For 13 crystals that contain selenium, we compute the effective hole mass and density with HSE06+D3, using VASP 6.6.1, and collect the results in the table below.

| crystal | structure | hole mass (mₑ) | density (g/cm³) |
|---|---|---|---|
| MoSe2 | R3m | 0.880 | 7.0 |
| H4SeC7 | Pbca | 1.731 | 1.9 |
| H4SeCN2 | Pmc2_1 | 1.133 | 2.1 |
| HfSe2 | CdI2 type | 0.262 | 7.3 |
| HgSe | Pnma | 0.650 | 8.1 |
| H27SeC17 | P-1 | 3.137 | 1.4 |
| Bi6Te3Se4S2 | P-1 | 0.659 | 7.3 |
| InBiSe3 | R3m | 0.569 | 6.8 |
| GaSe | P-6m2 | 0.364 | 4.9 |
| PH2SeC8F3 | P-1 | 2.409 | 2.2 |
| SiSe2 | CdI2 type | 0.349 | 4.8 |
| H6SeC8 | P2_1 | 3.414 | 1.8 |
| Bi2TeSe2 | R-3m | 0.464 | 7.6 |

Of all the crystals here, HgSe shows the highest density, at 8.1 g/cm³, while H27SeC17 shows the lowest density, at 1.4 g/cm³. The density and the effective hole mass mostly move in opposite directions: a higher density usually comes with a smaller effective hole mass. The trend breaks for Bi6Te3Se4S2 and SiSe2. Although the density of Bi6Te3Se4S2 is higher (7.3 g/cm³, compared with 4.8 g/cm³ for SiSe2), the effective hole mass of Bi6Te3Se4S2 is larger (0.659 mₑ, compared with 0.349 mₑ).

Whether all of these crystals can be made is a question these calculations do not answer, and some of them exist only on paper.